# Crystals that contain gold: formation energy and density

I calculated the formation energy and density of 11 crystals that contain gold with PBEsol in SIESTA, and the results are in the table below. Unlike the other columns, the mean atomic mass was not calculated but taken from the formula.

```
crystal	structure	formation energy (eV/atom)	mean atomic mass (u)	density (g/cm³)
InAu9Sn2	P2	-0.076	177	15.765
InAu4Sb	R3	-0.033	171	14.172
LuAuSn	half-Heusler	-0.797	164	11.537
CdAu2SnTe4	I-42m	0.058	142	7.176
Ag3Au	P-3m1	-0.016	130	12.778
AgAu2N	P4/mmm	0.763	129	11.193
MnAuSb	I-4m2	0.193	125	9.638
In2CuAu	Cmmm	-0.024	123	9.896
Nb6AuPt	Pm-3	-0.269	119	11.470
Cu5AuSn6	P-3m1	-0.018	102	8.840
SrAu2S4	I4_1/a	-0.724	87	6.537
```

The density ranges from 6.537 g/cm³ for SrAu2S4 to 15.765 g/cm³ for InAu9Sn2. As a rule, a higher density goes with a higher mean atomic mass in this table, with some exceptions. Compare Nb6AuPt and CdAu2SnTe4: the density is higher for Nb6AuPt (11.470 g/cm³, against 7.176 g/cm³), but the mean atomic mass is lower (119 u, against 142 u). It might seem that CdAu2SnTe4, with the heavier atoms, should be denser than Nb6AuPt. It is less dense, though, because its atoms take up more room, at 32.842 Å³ per atom compared with 17.182 Å³. On average, the density is 13.278 g/cm³ for the 3 crystals that contain indium and 9.896 g/cm³ for the remaining ones. The density is almost the same for LuAuSn and Nb6AuPt, 11.537 g/cm³ and 11.470 g/cm³, while the mean atomic mass differs clearly, 164 u against 119 u.